Results for crystals of three elements, minimum optical phonon frequency, longitudinal speed of sound, maximum zone-centre phonon frequency without LO shift and transverse speed of sound

The table lists the minimum optical phonon frequency, longitudinal speed of sound, maximum zone-centre phonon frequency without LO shift and transverse speed of sound of 14 crystals of three elements. All values were calculated with PET-OMAD-S in UPET 0.3.1.

| crystal | min. optical phonon at Γ (cm⁻¹) | longitudinal speed of sound (km/s) | max. phonon at Γ, no LO shift (cm⁻¹) | transverse speed of sound (km/s) |
|---|---|---|---|---|
| Ti2VC3 (P-3m1) | 195.2 | 9.3 | 686.68 | 5.51 |
| GaB2P3 (I-4m2) | 130.7 | 8.0 | 720.61 | 4.65 |
| NbMoSi4 (Cmme) | 133.6 | 7.6 | 381.13 | 4.65 |
| Ti3MoN2 (Imm2) | 197.2 | 7.2 | 656.13 | 3.97 |
| MgSiAs2 (Pna2_1) | 53.5 | 5.1 | 400.27 | 2.67 |
| ZnNiCu2 (P4/mmm) | 167.2 | 5.2 | 258.66 | 2.67 |
| LiZnSb (half-Heusler) | 152.3 | 4.1 | 284.99 | 2.21 |
| SiGeSn2 (C2/m) | 32.2 | 4.1 | 381.80 | 2.14 |
| Zn3CdSe4 (Cm) | 39.4 | 4.0 | 213.93 | 2.05 |
| SnPb4S5 (Immm) | -70.3 | 3.5 | 214.02 | 1.87 |
| SrPdTe (I4_1md) | 48.2 | 3.7 | 194.29 | 1.83 |
| Au3Pd2Ir (C2/m) | 74.8 | 3.9 | 193.89 | 1.75 |
| InAg3Au (R3m) | 43.0 | 3.5 | 172.45 | 1.60 |
| ZrNbV4 (Cm) | 88.6 | 4.8 | 320.69 | 1.43 |

In most cases, a higher longitudinal speed of sound goes with a higher maximum zone-centre phonon frequency without LO shift. Exceptions may occur. One exception is ZnNiCu2 compared with SiGeSn2: ZnNiCu2 has the higher longitudinal speed of sound of the two (5.2 km/s against 4.1 km/s), yet its maximum zone-centre phonon frequency without LO shift is lower (258.66 cm⁻¹ against 381.80 cm⁻¹). By convention, an imaginary phonon frequency is written here as a negative number. Any structure with such a frequency is taken to be unstable in this form.